**Computed values for crystals of space group P-4m2: volume per atom and density**

The table below lists the volume per atom and density of 11 crystals of space group P-4m2, all calculated with PET-MAD-S 1.6 in UPET.

```
crystal         volume per atom (Å³)  density (g/cm³)
RbK3Bi8                         36.3              7.2
KNaHgTe2                        37.2              4.6
Si3C                            14.5              2.8
Cs3RbAg2Bi2F12                  20.3              5.5
RbCaInP2                        34.4              2.9
ZrTiSe4                         23.2              5.4
Ti8N5                           11.5              5.0
NiPd2IrGe2                      14.5             11.6
AlGa3Sb4                        29.1              5.2
Sr3Zr3Sn2C2                     23.5              5.6
Ga6AsP5                         20.6              4.3
```

In this table, the volume per atom and the density show no clear relation to each other. A crystal's density follows from two quantities, the mean atomic mass and the volume per atom. Dividing the first by the second, in u and Å³, and multiplying by 1.6605 gives the density in g/cm³. Grouping the table shows a difference in volume per atom: a mean of 30.3 Å³ for the 3 crystals that contain rubidium, and 21.8 Å³ for the rest. The largest volume per atom in the table belongs to KNaHgTe2 (37.2 Å³), while Ti8N5 has the smallest (11.5 Å³).

A calculation of this kind does not reveal whether a crystal can be made. Some of the crystals considered here exist only on paper.